The volume per atom and density of crystals that contain manganese

The following data cover 10 crystals that contain manganese. Their volume per atom and density were calculated with PBE, using VASP 6.6.1. The mean atomic mass requires no calculation, being determined by the formula.

```
crystal     structure  volume per atom (Å³)  mean atomic mass (u)  density (g/cm³)
Mn3B4            R-3m                  8.28                    30             5.96
MnRuN2         P4/mmm                  9.12                    46             8.38
Mn2C     antifluorite                  9.84                    41             6.86
Mn3Cr           Fm-3m                 10.95                    54             8.22
MnO           WC type                 11.13                    35             5.29
Mn3P2           Pm-3m                 15.84                    45             4.75
MnAl2        fluorite                 15.97                    36             3.77
MnSb           P4/mmm                 19.32                    88             7.59
CsMn            P2_13                 46.48                    94             3.36
Rb2Mn    antifluorite                 63.61                    75             1.97
```

Where the density is higher, the volume per atom is generally smaller. Compare Mn3Cr with Mn3B4: the density is 8.22 g/cm³ for Mn3Cr and 5.96 g/cm³ for Mn3B4, so higher for Mn3Cr, whereas the volume per atom of Mn3Cr, 10.95 Å³, is larger than that of Mn3B4, 8.28 Å³. Mn3Cr is denser than Mn3B4 even though each of its atoms occupies more volume. Its atoms are heavier on average (54 u compared with 30 u), and as density is the mean atomic mass over the volume per atom, this is what decides it. Another exception is found for MnSb and MnO. Of the two, MnSb has the higher density, at 7.59 g/cm³ against 5.29 g/cm³, but its volume per atom (19.32 Å³) is larger than that of MnO (11.13 Å³). The higher density of MnSb compared with MnO, despite its larger volume per atom, comes from its heavier atoms. Their mean mass is 88 u, whereas for MnO it is 35 u, and density is mean atomic mass over volume per atom. Of the crystals listed, Rb2Mn has the largest volume per atom (63.61 Å³) and Mn3B4 the smallest volume per atom (8.28 Å³).